**Calculated values: maximum shift of a host atom and defect formation energy of carbon interstitials**

Listed here are 10 carbon interstitials together with their maximum shift of a host atom and defect formation energy. All values were obtained from PBE calculations carried out in Quantum ESPRESSO.

```
crystal,crystal structure,defect,max. shift of a host atom (Å),defect formation energy (eV)
C,diamond,"C interstitial, cell of 33 atoms",0.63,11.31
SiC,R3m,"C interstitial, cell of 41 atoms",0.62,7.00
ZnSe,wurtzite,"C interstitial, cell of 37 atoms",1.09,5.17
ScN,rock salt,"C interstitial, cell of 55 atoms",0.59,4.61
Nb3S4,P6_3/m,"C interstitial, cell of 29 atoms",0.92,2.59
CaAl2,cubic Laves,"C interstitial, cell of 25 atoms",0.35,1.57
Ti2AlN,P6_3/mmc,"C interstitial, cell of 33 atoms",0.18,1.50
MnNi3,Cu3Au type,"C interstitial, cell of 33 atoms",0.07,0.28
Ti,hcp,"C interstitial, cell of 37 atoms",0.05,-1.71
Hf,fcc,"C interstitial, cell of 28 atoms",0.05,-1.98
```

The highest defect formation energy belongs to the C interstitial in C (11.31 eV), the lowest to the C interstitial in Hf (-1.98 eV). A larger maximum shift of a host atom tends to go with a higher defect formation energy, although the relation is not strict. Against this tendency, the defect formation energy of the C interstitial in ZnSe is lower than that of the C interstitial in C, 5.17 eV as opposed to 11.31 eV, even though the C interstitial in ZnSe has the larger maximum shift of a host atom of the two (1.09 Å as opposed to 0.63 Å). For the neutral defects listed, energies refer to exchange of atoms with the pure elements.